Films that contain magnesium: computed work function and mean nearest-neighbour distance

The following work function and mean nearest-neighbour distance of 18 films that contain magnesium were calculated with SIESTA at the PBE level.

| crystal | crystal structure | film | work function (eV) | mean nearest-neighbour distance (Å) |
|---|---|---|---|---|
| MgTl2(0001) | – | 7 Å, Tl at the surface | 3.391 | 2.9604 |
| MgZn2O3(001) | Immm | 4.5 Å | 5.205 | 2.1089 |
| Mg15Cd2Ag3(0001) | – | 12 Å, Cd at the surface | 3.515 | 3.0249 |
| MgRh(110) | CsCl type | 4.4 Å | 3.412 | 2.6646 |
| CaMg2(10-10) | – | 11 Å, Ca at the surface | 2.216 | 3.2159 |
| MgHgS2(110) | – | 11 Å, Hg at the surface | 4.623 | 2.6345 |
| MgScZnPt(110) | – | 9 Å, Mg at the surface | 3.471 | 2.7416 |
| CaYMg4(10-10) | – | 11 Å, Y at the surface | 2.658 | 3.1843 |
| MgAg2Au3(11-20) | – | 9 Å, Mg at the surface | 3.528 | 2.8513 |
| MgAl2Cu(001) | – | 7 Å, Al at the surface | 3.805 | 2.5422 |
| SrMgIn(10-10) | – | 9 Å, Mg at the surface | 2.928 | 3.2304 |
| MgZnAlCu(001) | – | 7 Å, Zn at the surface | 3.213 | 2.5307 |
| Li2Mg15Ag3(0001) | – | 12 Å, Li at the surface | 3.390 | 3.0258 |
| Li10Mg2Cd5Ag3(100) | – | 11 Å, Mg at the surface | 3.213 | 2.7516 |
| Mg2Zn(001) | C2/c | 12.5 Å | 3.381 | 2.9242 |
| Mg2ScCd(0001) | – | 7 Å, Mg at the surface | 3.309 | 3.0703 |
| MgTiNi2Bi2(11-20) | R3m | 6.4 Å | 3.908 | 2.5352 |
| MgZn(001) | C2/m | 18.4 Å | 3.144 | 2.7651 |

A larger mean nearest-neighbour distance generally goes with a smaller work function across these crystals. MgAg2Au3(11-20) and MgZnAlCu(001) go against this tendency: MgAg2Au3(11-20) has the larger mean nearest-neighbour distance (2.8513 Å against 2.5307 Å), yet its work function is larger (3.528 eV against 3.213 eV). The mean nearest-neighbour distance barely separates MgRh(110) (2.6646 Å) from MgHgS2(110) (2.6345 Å). The work function does: 3.412 eV against 4.623 eV. SrMgIn(10-10) has the largest mean nearest-neighbour distance in the table (3.2304 Å), and MgZn2O3(001) has the smallest mean nearest-neighbour distance (2.1089 Å).